## Values of density and mean nearest-neighbour distance across crystals of space group Cmcm that contain silicon

Calculations with PBE in GPAW give the density and mean nearest-neighbour distance of 9 crystals of space group Cmcm that contain silicon, collected in the table.

| crystal | density (g/cm³) | mean nearest-neighbour distance (Å) |
|---|---|---|
| CaSi | 2.372 | 2.77 |
| LaNiSi2 | 5.803 | 2.55 |
| LiPdSi2 | 4.317 | 2.52 |
| TiSi2 | 4.001 | 2.51 |
| CeNiSi2 | 6.216 | 2.50 |
| LiCuSi2 | 3.411 | 2.46 |
| SiGe3 | 4.447 | 2.43 |
| Si | 2.113 | 2.36 |
| TiCo2Mo2Si3 | 6.901 | 2.35 |

Knowing the density of a crystal in this table says little about its mean nearest-neighbour distance. The highest density belongs to TiCo2Mo2Si3 (6.901 g/cm³), the lowest to Si (2.113 g/cm³).

Volumes obtained with PBE tend to exceed experimental values by a small margin, which lowers the calculated densities accordingly.